## Results for crystals that contain oxygen: degree of spin polarisation near the Fermi level and net spin moment per atom

This table holds calculated degree of spin polarisation near the Fermi level and net spin moment per atom for 12 crystals that contain oxygen. The calculations used PBE and were run in the unnamed plane-wave code.

```
crystal           structure  degree of spin polarisation (%)  net moment per atom (μB)
CoNi3O4                Cmmm                               33                     1.071
Fe2SnPbO6            P4/mmm                                4                     0.680
CaLaFe2O6             Fm-3m                               51                     0.645
YCoO3              P6_3/mmc                               84                     0.387
YVO3       cubic perovskite                               47                     0.230
Ba2VPO6              P4/mmm                               69                     0.168
RuSnPb2O6            P4/mmm                                8                     0.153
TiAl2BiO6                R3                              100                     0.100
Ba2VBiO6             P4/mmm                               55                     0.068
KCa2OsO6              Fm-3m                               29                     0.051
HfZnCu2O4             P-3m1                               16                     0.027
MgNiPd2O4              C2/m                               19                     0.014
```

The net spin moment per atom is largest for CoNi3O4 (1.071 μB) and smallest for MgNiPd2O4 (0.014 μB). Across the table, the net spin moment per atom and the degree of spin polarisation near the Fermi level vary without a clear pattern between them. I note that some of these crystals exist only on paper, and the calculations do not tell whether they can be made.